Here we list band gap and formation energy for 14 crystals that contain calcium. The calculations used PBE and were run in CP2K 2026.2. The mean atomic mass is given by the formula of each crystal. It is not a result of the calculations.

| crystal | mean atomic mass (u) | band gap (eV) | formation energy (eV/atom) |
|---|---|---|---|
| CaOsSe3 (I4/mcm) | 93 | 0.000 | −0.48 |
| CaMg2Bi2 (P-3m1) | 101 | 0.387 | −0.55 |
| CaAgP (P-62m) | 60 | 0.000 | −0.79 |
| Ca2Au3Sb3O8 (R32) | 73 | 0.000 | −0.96 |
| CaTi2SnS6 (P4/mmm) | 45 | 0.000 | −1.01 |
| BaSrCaReS6 (I-4) | 64 | 0.000 | −1.26 |
| Ca2SbCl (P3m1) | 59 | 1.421 | −1.47 |
| Ca2AsI (R-3m) | 70 | 1.795 | −1.48 |
| Ba2CaSn3O9 (Amm2) | 54 | 0.177 | −2.00 |
| Ca2TiPbO6 (Fm-3m) | 43 | 2.021 | −2.24 |
| Ca4PdO6 (R-3c) | 33 | 1.739 | −2.25 |
| SrCaNb2O6 (P4/mmm) | 41 | 0.000 | −2.77 |
| CaZrAl2O6 (R32) | 28 | 3.732 | −3.05 |
| Sr7CaHf8O24 (Pm-3m) | 62 | 3.736 | −3.41 |

As a rule of thumb, a higher formation energy comes with a smaller band gap in this table. Some crystals do not follow it. Compare Ca2SbCl and SrCaNb2O6. Ca2SbCl has the higher formation energy, −1.47 eV/atom against −2.77 eV/atom. But its band gap is larger, 1.421 eV against 0.000 eV. Likewise, CaMg2Bi2 has a higher formation energy than BaSrCaReS6, −0.55 eV/atom against −1.26 eV/atom, but a larger band gap, 0.387 eV against 0.000 eV.

Band gaps from PBE are usually smaller than measured ones.